# Crystals of space group R-3m that contain arsenic: density and lattice parameter a

For 6 crystals of space group R-3m that contain arsenic we have calculated the density and lattice parameter a with GFN1-xTB, using tblite, and the results are collected in the following table. Unlike the other columns, the mean atomic mass is not calculated but follows from the formula alone.

| crystal | mean atomic mass (u) | density (g/cm³) | a (Å) |
|---|---|---|---|
| BAs | 43 | 5.288 | 3.35 |
| Al2AsP | 40 | 3.951 | 3.64 |
| Al4AsP3 | 34 | 3.353 | 3.65 |
| GaAlAs2 | 62 | 5.666 | 3.74 |
| In4AsP3 | 78 | 6.562 | 3.82 |
| GaAs | 72 | 4.720 | 4.12 |

As a broad tendency, the crystals with the larger lattice parameter a are also those with the higher mean atomic mass, but the tendency admits exceptions. One departure from the rule is found in Al4AsP3, whose lattice parameter a of 3.65 Å is larger than the 3.35 Å of BAs, while its mean atomic mass of 34 u is lower than the 43 u of BAs. The lattice parameter a spans a range from 3.35 Å for BAs up to 4.12 Å for GaAs.